# A table of Debye temperature, Poisson's ratio, Young's modulus and elastic constant C12 for crystals that contain aluminium

What follows is a table of 14 crystals that contain aluminium together with their Debye temperature, Poisson's ratio, Young's modulus and elastic constant C12. The values are not measured but calculated, using MACE-MPA-0 as implemented in MACE.

| crystal | structure | elastic Debye temperature (K) | Poisson's ratio | Young's modulus (GPa) | C12 (GPa) |
|---|---|---|---|---|---|
| ScAl2GaO6 | P-3m1 | 726.82 | 0.28 | 249.2 | 156.22 |
| Sc2AlBiO6 | R32 | 369.55 | 0.38 | 100.1 | 145.48 |
| ScAlIn2O6 | P-6m2 | 516.59 | 0.31 | 180.6 | 142.34 |
| Ti3AlCo4 | Im-3m | 433.27 | 0.34 | 162.3 | 138.72 |
| Zr3Ta3Al2C4 | P3m1 | 486.86 | 0.25 | 283.9 | 116.35 |
| LiAlSn2O6 | R3 | 550.51 | 0.27 | 193.2 | 103.95 |
| Al6AsP2N3 | P3m1 | 508.45 | 0.33 | 116.7 | 82.00 |
| AlGa8Ni6 | R-3 | 415.36 | 0.27 | 171.5 | 79.99 |
| Sc2AlGaN4 | P4/mmm | 765.89 | 0.24 | 306.8 | 71.65 |
| Zr3Al3Cu2Pt | P-62m | 353.24 | 0.29 | 141.3 | 69.43 |
| Sc2AlInSe6 | R3 | 250.98 | 0.33 | 61.1 | 48.67 |
| AlAs | Pa-3 | 353.74 | 0.27 | 87.5 | 41.65 |
| Al6InSb5P2 | R3m | 269.88 | 0.32 | 64.1 | 39.72 |
| Al3Ga4As6P | I-4m2 | 336.18 | 0.29 | 92.6 | 33.39 |

The highest elastic constant C12 in the table belongs to ScAl2GaO6 and the lowest to Al3Ga4As6P, the two values being 156.22 GPa and 33.39 GPa. The elastic constant C12 and the Debye temperature tend to go together: where the elastic constant C12 is higher, the Debye temperature is mostly higher as well. The tendency does not hold everywhere. Compared with Sc2AlGaN4, Sc2AlBiO6 has the higher elastic constant C12 (145.48 GPa against 71.65 GPa) but a Debye temperature that is lower, 369.55 K against 765.89 K. Grouping the crystals shows a mean elastic constant C12 of 137.00 GPa for the 4 that contain oxygen, set against 72.16 GPa for all the others.